For 11 single layers, the table shows the electron affinity, ionisation energy and band gap. These were obtained from PBE calculations in CP2K.

```
crystal     electron affinity (eV)  ionisation energy (eV)  band gap (eV)
TiSn2S6                        6.6                   6.957            0.4
TaRhS4                         5.5                   5.961            0.5
TiW2Se5S                       5.1                   5.545            0.5
ZrSe3                          4.9                   5.355            0.5
GeSnSb4Te8                     4.3                   4.815            0.5
TaReSe4                        4.1                   5.204            1.1
Ge4Te3Se                       3.6                   4.545            0.9
MgSnO2                         2.8                   5.050            2.2
CaHCl                          2.7                   6.817            4.1
Sn2Pb2S3O                      2.5                   4.273            1.7
SrO                            1.1                   3.247            2.2
```

In most cases, a larger band gap goes with a smaller electron affinity. MgSnO2 and Sn2Pb2S3O go against this tendency. The band gap of MgSnO2 is larger, 2.2 eV against 1.7 eV. Yet its electron affinity is larger, 2.8 eV against 2.5 eV. At the top of the range in band gap stands CaHCl, with 4.1 eV. At the bottom stands TiSn2S6, with 0.4 eV.